**Results for films that contain tellurium: band gap and ionisation energy**

Each of the 8 films that contain tellurium below is given with its band gap and ionisation energy. These were calculated with PBEsol+D3 in SIESTA.

| crystal | crystal structure | film | band gap (eV) | ionisation energy (eV) |
|---|---|---|---|---|
| Hg5TeSe4(100) | I-4m2 | 6.6 Å | 0.9 | 5.16 |
| HgTe(10-10) | wurtzite | 12.0 Å | 0.9 | 4.97 |
| ZnHg2Te3(010) | Imm2 | 6.9 Å | 1.3 | 4.99 |
| HgCdTe2(100) | Pmn2_1 | 9.2 Å | 1.5 | 5.18 |
| Zn3Te2Se(11-20) | P3m1 | 6.4 Å | 1.7 | 5.37 |
| ZnTe(10-10) | – | 7 Å, Te at the surface | 1.9 | 5.24 |
| CdTe(11-20) | wurtzite | 6.9 Å | 2.1 | 5.38 |
| Zn2TeSe(10-10) | – | 7 Å, Se at the surface | 2.1 | 5.80 |

In general, the larger the band gap, the higher the ionisation energy. This does not hold for ZnHg2Te3(010) and Hg5TeSe4(100). ZnHg2Te3(010) has the larger band gap of the two, 1.3 eV against 0.9 eV. Its ionisation energy of 4.99 eV is lower than the 5.16 eV of Hg5TeSe4(100). The table can be split by whether the crystals contain mercury. The 4 that do have a mean ionisation energy of 5.08 eV. The others have a mean of 5.45 eV.